Below are 7 crystals of space group C2/m. The transverse speed of sound, Young's modulus and formation energy shown for them are PBEsol results from VASP 6.6.1.

| crystal | transverse speed of sound (km/s) | Young's modulus (GPa) | formation energy (eV/atom) |
|---|---|---|---|
| Al4GeO8 | 5.021 | 252.62 | −2.82 |
| Sc4InN5 | 5.161 | 343.39 | −1.62 |
| Sc3InN4 | 4.953 | 331.29 | −1.50 |
| Al4RuOs | 4.184 | 339.17 | −0.61 |
| TaAs2 | 3.170 | 252.55 | −0.52 |
| GeSn2Se4 | 1.668 | 43.89 | −0.31 |
| Mg2HgC3N6 | 2.440 | 71.11 | −0.30 |

Sc4InN5 has the highest Young's modulus here, 343.39 GPa. GeSn2Se4 has the lowest, 43.89 GPa. Put the transverse speed of sound next to the Young's modulus. Where the transverse speed of sound is higher, the Young's modulus is mostly higher as well. Not every pair follows this. For Al4GeO8, the transverse speed of sound is 5.021 km/s, above the 4.184 km/s of Al4RuOs. But the Young's modulus of Al4GeO8 is 252.62 GPa, which is lower than the 339.17 GPa of Al4RuOs.